## Net spin moment per atom and mean nearest-neighbour distance of sheets that contain sulfur

What follows is a table of net spin moment per atom and mean nearest-neighbour distance for 7 sheets that contain sulfur, computed with rev-vdW-DF2 in VASP.

```
crystal	form	net moment per atom (μB)	mean nearest-neighbour distance (Å)
MnNiP2S6	single layer	0.7	2.142
MnFeP2S6	single layer	0.8	2.143
MnSnP2S6	2 layers	0.5	2.189
Ga2FeS4	2 layers	0.5	2.288
MnGa2S4	2 layers	0.6	2.323
TiCrS4	2 layers	0.3	2.355
MoSn2S6	single layer	0.1	2.485
```

MoSn2S6 has the largest mean nearest-neighbour distance in the table, at 2.485 Å. The smallest mean nearest-neighbour distance belongs to MnNiP2S6, at 2.142 Å. On the whole, the net spin moment per atom goes down as the mean nearest-neighbour distance goes up: where the mean nearest-neighbour distance is larger, the net spin moment per atom is mostly smaller. An example that does not fit is MnGa2S4, whose mean nearest-neighbour distance of 2.323 Å is larger than the 2.189 Å of MnSnP2S6, while its net spin moment per atom, at 0.6 μB, is larger than the 0.5 μB of MnSnP2S6.